The table lists the maximum atomic spin moment, ionisation energy and electron affinity of 8 single layers, calculated with PBE in GPAW. The crystal structures had been relaxed beforehand with rev-vdW-DF2.

| crystal | max. spin moment of an atom (μB) | ionisation energy (eV) | electron affinity (eV) |
|---|---|---|---|
| TiNiCl6 | 1.4 | 6.92 | 5.6 |
| FeBr3 | 3.7 | 6.41 | 6.2 |
| CrBr3 | 2.8 | 6.24 | 4.6 |
| CoCl2 | 2.5 | 6.15 | 5.8 |
| MnSnCl6 | 4.4 | 6.09 | 4.9 |
| MnPtS4 | 2.9 | 6.07 | 5.5 |
| VTe2 | 1.0 | 5.02 | 4.8 |
| MnGeP2Se6 | 4.1 | 5.01 | 4.3 |

No consistent tendency linking the ionisation energy to the maximum atomic spin moment is observed in the table. The largest maximum atomic spin moment in the table is found for MnSnCl6 (4.4 μB), the smallest for VTe2 (1.0 μB).